**Crystals that contain titanium, calculated elastic constant C12 and elastic constant C33**

Listed below are 10 crystals that contain titanium together with their elastic constant C12 and elastic constant C33. All values were calculated with SevenNet-l3i5 using SevenNet.

| crystal | structure | C12 (GPa) | C33 (GPa) |
|---|---|---|---|
| Ti2Al3 | R-3m | 73.38 | 152 |
| BaTiS3 | P3m1 | 66.08 | 41 |
| TiMoN2 | R-3m | 305.78 | 391 |
| TiV2MoN4 | P3m1 | 163.08 | 617 |
| Ti3V3Al2C4 | P3m1 | 109.86 | 240 |
| Ti4AlMo2Sn | R-3m | 125.61 | 221 |
| Ce2TiAlO6 | P4/mmm | 123.72 | 302 |
| Ti3Nb3Si2C4 | P3m1 | 134.08 | 270 |
| HfTiCrN3 | P3m1 | 172.07 | 226 |
| La2TiPbO6 | R-3 | 95.68 | 119 |

Crystals with a higher elastic constant C12 tend to have a higher elastic constant C33 as well. An exception is found for HfTiCrN3 and Ce2TiAlO6: the elastic constant C12 of HfTiCrN3 is higher (172.07 GPa against 123.72 GPa), yet its elastic constant C33 is lower (226 GPa against 302 GPa).